# Results for crystals of four elements: formation energy and minimum optical phonon frequency

The 8 crystals of four elements in the table below were calculated with rVV10 in the unnamed plane-wave code, and for each we give the formation energy and minimum optical phonon frequency.

| crystal | structure | formation energy (eV/atom) | min. optical phonon at Γ (cm⁻¹) |
|---|---|---|---|
| BaPbAsCl | Pmm2 | -1.15 | 19 |
| Zr2Sn2SeS7 | P3m1 | -1.07 | 19 |
| Hf2Sn2SeS7 | P3m1 | -1.06 | 17 |
| SrPbPCl | Pmm2 | -0.96 | -32 |
| Ti2Sn2SeS7 | P3m1 | -0.90 | -30 |
| SrPbPBr | Pmm2 | -0.86 | -31 |
| SrPbPI | Pmm2 | -0.73 | -30 |
| BaPbNCl | Pmm2 | -0.71 | -58 |

Broadly, where the minimum optical phonon frequency is higher, the formation energy is lower. One exception is given by SrPbPI and SrPbPCl: the minimum optical phonon frequency is higher for SrPbPI (-30 cm⁻¹) than for SrPbPCl (-32 cm⁻¹), while the formation energy is higher for SrPbPI (-0.73 eV/atom) than for SrPbPCl (-0.96 eV/atom). Going down the group in the series SrPbPCl -32 cm⁻¹, SrPbPBr -31 cm⁻¹, SrPbPI -30 cm⁻¹, the minimum optical phonon frequency rises at every step. In the table of phonon frequencies, a negative value stands for an imaginary mode. Where such a value appears, the structure is not stable as given. Whether all of these crystals can actually be made is not something these calculations can answer, and some of them are purely hypothetical.